# Crystals of space group P2_1/c and their density and band gap

So what we're looking at is density and band gap for 8 crystals of space group P2_1/c, all calculated with PBE in the unnamed plane-wave code.

```
crystal,density (g/cm³),band gap (eV)
Ta2F,13.0,0.0
SnO2,6.6,0.7
CuO,5.8,1.2
ZrO2,5.7,3.7
AlAs4,5.0,0.0
PN,3.7,1.0
C2S3,1.6,1.9
Na,1.0,0.0
```

Averaged over the 3 crystals that contain oxygen, the band gap is 1.9 eV, while the others come to 0.6 eV. So here the density doesn't follow the band gap in any obvious way.